**Worked example: distance to the site's neighbours and change in volume per atom for point defects in crystals that contain antimony**

The table lists 15 point defects in crystals that contain antimony together with their distance to the site's neighbours and change in volume per atom. All values were calculated with PBEsol in the unnamed plane-wave code.

```
crystal,crystal structure,defect,mean distance to neighbours (Å),change in volume (%)
Al4Sb3As,R3m,"S-doped, +3% biaxial strain in the (0001) plane, cell of 32 atoms",2.54,-1.53
Al3Ga2SbAs4,R3m,"Si-doped, cell of 40 atoms",2.43,-0.24
HfTi2Pt4Sb4,I-42m,"Nb-doped, cell of 44 atoms",2.64,0.35
Ga6InSb5As2,R3m,5% Se,2.60,-0.13
AlGaSbP,Cm,"Zn-doped, −1.5% biaxial strain in the (10-10) plane, cell of 36 atoms",2.46,-0.41
Ga4In2Sb5As,Pm,"Si-doped, cell of 24 atoms",2.61,-1.26
Cd2Sn2Sb3P,C2,8.33% Bi,2.96,1.50
GaAlSb2,P3m1,"Sn-doped, cell of 48 atoms",2.83,1.51
Al3Ga3SbAs5,P3m1,16.7% Si,2.51,-0.18
IrSb3,Im-3,"Si-doped, cell of 32 atoms",2.62,-1.18
Al3Ga2Sb5,C2,"Sn-doped, cell of 30 atoms",2.84,2.71
Ga4CdSb4Se,R3m,"Bi-doped, cell of 40 atoms",2.75,0.78
AlIn6Sb4P3,R3m,"Zn-doped, cell of 42 atoms",2.52,-1.42
Ga3Sb2As,Cmc2_1,16.7% Si,2.56,-0.05
Ga4SnSb2Se,I-42m,"Te-doped, cell of 32 atoms",2.74,1.10
```

Next we compare the distance to the site's neighbours with the change in volume per atom. Crystals with a larger distance to the site's neighbours mostly have a larger change in volume per atom as well. An exception to the trend: S-doped Al4Sb3As has a larger distance to the site's neighbours than Si-doped Al3Ga2SbAs4 (2.54 Å against 2.43 Å), but a smaller change in volume per atom (−1.53 % against −0.24 %).

We find the same kind of exception for Si-doped Ga4In2Sb5As and Al3Ga3SbAs5 with 16.7% Si. Here Si-doped Ga4In2Sb5As has the larger distance to the site's neighbours, 2.61 Å compared with 2.51 Å. Its change in volume per atom should then follow the tendency. Instead, the change in volume per atom of Si-doped Ga4In2Sb5As is smaller, at −1.26 % compared with −0.18 % for Al3Ga3SbAs5 with 16.7% Si. Of the crystals in the table, 3 contain indium. Their average change in volume per atom is −0.94 %. For the remaining crystals the average is 0.36 %. For Sn-doped Al3Ga2Sb5 the change in volume per atom is 2.71 %, the largest value in the table. For S-doped Al4Sb3As it is −1.53 %, the smallest value.